Point defects in crystals that contain hydrogen: change in volume per atom, maximum gap near the Fermi level and maximum atomic spin moment

We calculated change in volume per atom, maximum gap near the Fermi level and maximum atomic spin moment for 7 point defects in crystals that contain hydrogen. The method was PBEsol. The program was VASP 6.6.1. The results are listed below.

| crystal | crystal structure | defect | change in volume (%) | max. gap near the Fermi level (eV) | max. spin moment of an atom (μB) |
|---|---|---|---|---|---|
| CaHF | half-Heusler | La-doped, cell of 24 atoms | 3.0 | 3.61 | 0.24 |
| RbKH2 | P4/mmm | 25% O | -4.9 | 3.40 | 0.44 |
| Zn2PHO5 | P-1 | 12.5% Sb | 4.9 | 2.09 | 0.34 |
| Mg3H3N | Pm-3m | Cu-doped, cell of 28 atoms | -1.7 | 2.00 | 0.40 |
| MgH2 | rutile | Cu-doped, cell of 48 atoms | -2.1 | 1.79 | 0.34 |
| SrLiTiH6 | F-43m | Sn-doped, cell of 36 atoms | 0.0 | 1.19 | 0.94 |
| CdH2O2 | Cm | Cu-doped, cell of 30 atoms | -3.6 | 0.82 | 0.60 |

The maximum gap near the Fermi level ranges from 0.82 eV for Cu-doped CdH2O2 to 3.61 eV for La-doped CaHF. Where the maximum gap near the Fermi level is larger, the maximum atomic spin moment is usually smaller. RbKH2 with 25% O and Cu-doped MgH2 run against this tendency. The maximum gap near the Fermi level of RbKH2 with 25% O is larger, at 3.40 eV against 1.79 eV. Yet its maximum atomic spin moment is larger, at 0.44 μB against 0.34 μB.